Below you find the density and volume per atom of 6 crystals of space group P2_13. None of these values were measured. They were calculated with SevenNet-0+D3(BJ) in SevenNet. Note the mean atomic mass in the table. It depends only on the formula and is not a calculation result.

| crystal | density (g/cm³) | mean atomic mass (u) | volume per atom (Å³) |
|---|---|---|---|
| ZrSO | 4.9 | 46.4 | 15.6 |
| CoSi | 6.9 | 43.5 | 10.5 |
| Hg3PClO4 | 8.2 | 81.4 | 16.4 |
| Hg3PBrO4 | 8.5 | 86.3 | 16.9 |
| RhAsTe | 8.7 | 101.8 | 19.5 |
| Hg3PIO4 | 8.7 | 91.5 | 17.5 |

Ranking by volume per atom and ranking by mean atomic mass give the same result. There is no exception. Let us start with the volume per atom. RhAsTe has the largest volume per atom in the table, at 19.5 Å³. CoSi has the smallest, at 10.5 Å³. In Hg3PClO4 16.4 Å³, Hg3PBrO4 16.9 Å³, Hg3PIO4 17.5 Å³, the other elements stay the same. Only one element moves down a group. The volume per atom goes up at every step of this series.